### Calculated band gap, density and volume per atom: crystals that contain oxygen

For each of 10 crystals that contain oxygen, the table gives band gap, density and volume per atom. These are PBEsol results obtained with VASP 6.6.1.

```
crystal,structure,band gap (eV),density (g/cm³),volume per atom (Å³)
ZnHgSeSO8,Pm,1.7,5.580,12.52
Y4S3O3,Pnc2,2.5,4.093,20.28
Mg4CuO5,I4/mmm,0.0,4.302,9.29
MgSc2ZrO6,P4/mmm,0.0,4.130,12.12
MgGeO2,Pnma,1.1,3.985,13.43
SnC3O8,Cmmm,0.0,4.271,9.16
La4Fe3O10,I4/mmm,0.0,7.253,11.89
HfZn3SnO7,I4mm,0.0,6.601,12.69
SiSn2PbO8,I-4m2,0.2,6.820,12.19
Si3TeO8,C2,3.8,3.026,15.54
```

Band gap and volume per atom tend to rise together: where band gap is larger, volume per atom is mostly larger. SiSn2PbO8 and HfZn3SnO7 depart from this. The band gap of SiSn2PbO8 is larger (0.2 eV against 0.0 eV), but its volume per atom is smaller (12.19 Å³ against 12.69 Å³). The largest volume per atom belongs to Y4S3O3, at 20.28 Å³. The smallest belongs to SnC3O8, at 9.16 Å³.